**Crystals of space group P3m1 that contain nitrogen: volumes per atom**

Here are 11 crystals of space group P3m1 that contain nitrogen with their volumes per atom. The values were calculated with PBEsol, using VASP 6.6.1. Only the mean atomic mass is not a calculated value here. It is taken from the formula of each crystal.

| crystal | volume per atom (Å³) | mean atomic mass (u) |
|---|---|---|
| ScAl2N3 | 11.667 | 23.49 |
| ScAl4InN6 | 11.869 | 29.31 |
| Y2Sc3AlN6 | 11.729 | 35.31 |
| Y2AlGaN4 | 14.287 | 41.32 |
| ZrHfTi4N6 | 10.082 | 45.44 |
| Ta2V2CrN5 | 9.269 | 58.58 |
| TaAl2WN4 | 11.394 | 59.35 |
| Ga8As7N | 20.947 | 68.52 |
| Ti2NbW3N6 | 9.901 | 68.68 |
| GaIn3As2N2 | 20.011 | 74.01 |
| GaIn2SbN2 | 18.393 | 74.86 |

If you sort the crystals by mean atomic mass, the volume per atom jumps around without any clear trend. Averaged over the 4 crystals that contain gallium, the volume per atom is 18.410 Å³. For the remaining crystals the mean is 10.844 Å³.